The values in the table come from r2SCAN calculations in GPAW and give the surface energy and work function of 11 films that contain gold.

| crystal | crystal structure | film | surface energy (J/m²) | work function (eV) |
|---|---|---|---|---|
| AuSnAs(100) | C2 | 16.7 Å | 0.5 | 4.99 |
| BeAu(001) | P2_13 | 7.0 Å | 1.1 | 4.86 |
| AgAu(11-20) | WC type | 8.6 Å | 1.1 | 4.54 |
| GaAu(100) | Pnma | 6.1 Å | 0.9 | 4.47 |
| Ga2Au(111) | antifluorite | 10.5 Å | 0.8 | 4.39 |
| AuSn4(110) | Ccce | 11.5 Å | 0.4 | 4.24 |
| Al2Au(111) | antifluorite | 10.4 Å | 1.2 | 4.21 |
| In4Au(110) | Ccce | 11.3 Å | 0.5 | 4.19 |
| YAuSn(110) | half-Heusler | 7.0 Å | 1.3 | 4.14 |
| BaAu2Sn2(100) | P4/nmm | 9.5 Å | 0.7 | 3.75 |
| Li2GaAu(110) | F-43m | 4.4 Å | 0.8 | 3.17 |

In this table, the surface energy does not follow the work function in any clear way. AuSn4(110) and Al2Au(111) have nearly the same work function, 4.24 eV and 4.21 eV, but their surface energy differs clearly: 0.4 J/m² against 1.2 J/m².